### A table of effective electron mass, effective hole mass and band gap for crystals of three elements

We used VASP with r2SCAN+D3(BJ) to calculate the effective electron mass, effective hole mass and band gap of 10 crystals of three elements, and the table summarizes what came out. The crystal structures had been relaxed beforehand with PBE+D3(BJ).

```
crystal,structure,electron mass (mₑ),hole mass (mₑ),band gap (eV)
Ga2TeSe,P3m1,0.1,0.2,0.716
GaInSe2,P-3m1,0.1,0.2,0.856
Ga4TeSe3,P3m1,0.1,0.2,0.856
GaInS2,P-6m2,0.2,0.4,1.465
GaInS2,P3m1,0.2,0.4,1.376
Ga3P3H2,R3m,0.2,0.3,1.749
ZnSiN2,R3m,0.2,0.7,1.077
Sn4Se5S3,Pm,0.3,0.7,0.820
CaPb2I6,P3m1,0.4,0.9,2.744
Cd2PbI6,R3m,0.5,1.3,2.236
```

The effective electron mass tends to follow the band gap, being larger for most crystals whose band gap is larger. A counterexample is GaInS2 (P-6m2), whose band gap (1.465 eV) is larger than that of Sn4Se5S3 (0.820 eV) but whose effective electron mass (0.2 mₑ) is smaller than the value for Sn4Se5S3 (0.3 mₑ). For the 4 crystals that contain selenium, the mean band gap comes to 0.812 eV, and for the rest it comes to 1.775 eV.